Here we collect 7 crystals of space group P4/mmm that contain fluorine and list their minimum optical phonon frequency, shear modulus and lattice parameter a. All values were calculated with SevenNet-0, using SevenNet.

```
crystal    min. optical phonon at Γ (cm⁻¹)  shear modulus (GPa)   a (Å)
Tl2BrF                             -106.95                    6  4.4799
LiAgF2                             -198.27                   10  3.4400
Pb2SbF                              -25.94                   12  5.2349
Cs2SnPbF6                          -183.29                   16  4.8585
Sr2SbF                               51.04                   16  5.2182
Ca2SbF                               87.39                   20  4.9170
YHF2                                 92.44                   28  4.4131
```

A higher minimum optical phonon frequency usually goes with a higher shear modulus in this table. This is a tendency, and it has exceptions. A counterexample is Pb2SbF, which has a higher minimum optical phonon frequency than Cs2SnPbF6 (-25.94 cm⁻¹ against -183.29 cm⁻¹) and still a shear modulus that is lower (12 GPa against 16 GPa). Among the crystals that contain antimony, of which there are 3, the minimum optical phonon frequency averages 37.50 cm⁻¹. The rest of the table averages -99.02 cm⁻¹. If we sort the table by minimum optical phonon frequency, YHF2 comes out on top with 92.44 cm⁻¹ and LiAgF2 at the bottom with -198.27 cm⁻¹. In the table of phonon frequencies, a negative value stands for an imaginary frequency. An imaginary frequency tells us that the structure is not stable in this form.